Calculated band gap on the k-point mesh, volume per atom, maximum atomic spin moment and formation energy of crystals of space group Pnma

In a series of VASP calculations with PBE+U, the band gap on the k-point mesh, volume per atom, maximum atomic spin moment and formation energy were determined for 12 crystals of space group Pnma, and the table summarizes the outcome. A gap below 0.1 eV counts as zero.

| crystal | gap on the k-point mesh (eV) | volume per atom (Å³) | max. spin moment of an atom (μB) | formation energy (eV/atom) |
|---|---|---|---|---|
| CoTeO3 | 2.2 | 12.35 | 2.73 | −1.411 |
| EuInPd | 0.0 | 24.94 | 6.74 | −0.677 |
| ScCrO3 | 2.7 | 10.42 | 2.91 | −3.128 |
| EuSc2PtSi3 | 0.0 | 19.01 | 6.74 | −0.850 |
| LiFeCuO2 | 1.3 | 10.94 | 3.68 | −1.428 |
| MgFeGeO4 | 2.0 | 11.68 | 3.75 | −2.279 |
| GdCo2Ge | 0.0 | 16.23 | 6.98 | −0.339 |
| LuNiO3 | 0.0 | 10.51 | 1.33 | −2.550 |
| CoNiCuO4 | 0.0 | 10.60 | 2.79 | −0.977 |
| LiMnPO4 | 4.0 | 11.15 | 4.65 | −2.643 |
| Eu2MoB2 | 0.0 | 22.42 | 6.73 | 0.491 |
| EuMgGe | 0.0 | 25.38 | 6.75 | −0.558 |

On the whole, the formation energy is higher where the volume per atom is larger, even if not every pair of crystals follows this pattern. One pair that departs from this trend is MgFeGeO4 and CoNiCuO4. Although the volume per atom of MgFeGeO4 is larger (11.68 Å³ compared with 10.60 Å³), its formation energy of −2.279 eV/atom is lower than the −0.977 eV/atom found for CoNiCuO4. At the upper end of the formation energy values stands Eu2MoB2 with 0.491 eV/atom, and at the lower end stands ScCrO3 with −3.128 eV/atom. Averaged over the 7 crystals that contain oxygen, the formation energy comes to −2.059 eV/atom, compared with −0.387 eV/atom for the others.